For 9 crystals that contain indium, we calculated the mean nearest-neighbour distance and density using PW91 as implemented in Quantum ESPRESSO 7.5, and the results are collected here. The mean atomic mass is not a calculated result but follows directly from the formula. Calculations with PW91 typically overestimate volumes slightly, so the densities are slightly underestimated.

| crystal | mean nearest-neighbour distance (Å) | density (g/cm³) | mean atomic mass (u) |
|---|---|---|---|
| InAlN2 (P3m1) | 1.97 | 5.3 | 42 |
| InPt (CsCl type) | 2.87 | 14.1 | 155 |
| TiIn (P4/mmm) | 3.00 | 7.0 | 81 |
| InN (wurtzite) | 2.18 | 6.7 | 64 |
| In2O3 (R-3c) | 2.15 | 7.0 | 56 |
| AlInP2 (P-4m2) | 2.44 | 3.6 | 51 |
| BaIn2Si2 (P4mm) | 2.89 | 4.3 | 85 |
| InAlN2 (R-3m) | 2.16 | 6.6 | 42 |
| InTe (rock salt) | 3.14 | 6.5 | 121 |

Crystals with a higher mean atomic mass tend to have a larger mean nearest-neighbour distance as well. An exception appears for InPt and TiIn, where InPt has the higher mean atomic mass (155 u against 81 u) but a smaller mean nearest-neighbour distance (2.87 Å against 3.00 Å). The mean nearest-neighbour distance ranges from 1.97 Å for InAlN2 (P3m1) to 3.14 Å for InTe.